### Crystals of four elements: calculated density and mean nearest-neighbour distance

Calculations with SevenNet-0 in SevenNet 0.13.0 provided the density and mean nearest-neighbour distance of the 11 crystals of four elements listed here. The mean atomic mass is not a calculated result but follows directly from the formula.

\begin{tabular}{lrrrr}
\hline
crystal & structure & density (g/cm³) & mean atomic mass (u) & mean nearest-neighbour distance (Å) \\
\hline
MgZnNF & P3m1 & 3.613 & 31 & 1.956 \\
Mg3Zn2CdO6 & P31m & 4.391 & 34 & 2.017 \\
Y2HfSiO7 & Cm & 5.036 & 45 & 1.866 \\
Hf2TiGeO8 & P2 & 6.566 & 50 & 1.940 \\
Ca6As2Br3Cl3 & P-4m2 & 3.025 & 53 & 2.895 \\
VBi2SbO8 & P-1 & 7.410 & 60 & 1.982 \\
ZrHf2Nb2N5 & Immm & 10.033 & 70 & 2.209 \\
BaSrPb2O6 & Imm2 & 7.630 & 74 & 2.283 \\
LiIn3Ni6Sb3 & P-6m2 & 8.218 & 82 & 2.652 \\
La6InHgC2 & P4/mmm & 6.792 & 117 & 2.832 \\
CoNiW8Si2 & P422 & 15.696 & 137 & 2.525 \\
\hline
\end{tabular}

- The density ranges from 3.025 g/cm³ for Ca6As2Br3Cl3 to 15.696 g/cm³ for CoNiW8Si2.
- In general, the mean atomic mass is higher where the density is higher.
- ZrHf2Nb2N5 and La6InHgC2 run against this tendency. The density is 10.033 g/cm³ for ZrHf2Nb2N5 and 6.792 g/cm³ for La6InHgC2, but the mean atomic mass of ZrHf2Nb2N5, 70 u, is lower than that of La6InHgC2, 117 u.
- The volume per atom is 28.67 Å³ for La6InHgC2 and 11.65 Å³ for ZrHf2Nb2N5. This difference explains why La6InHgC2 is the less dense crystal despite its heavier atoms.
- Another case is Mg3Zn2CdO6, whose density (4.391 g/cm³) is higher than that of Ca6As2Br3Cl3 (3.025 g/cm³), while its mean atomic mass (34 u) is lower than that of Ca6As2Br3Cl3 (53 u).
- Although its atoms are heavier, Ca6As2Br3Cl3 is less dense than Mg3Zn2CdO6 because they take up more room, with a volume per atom of 28.87 Å³ against 12.99 Å³.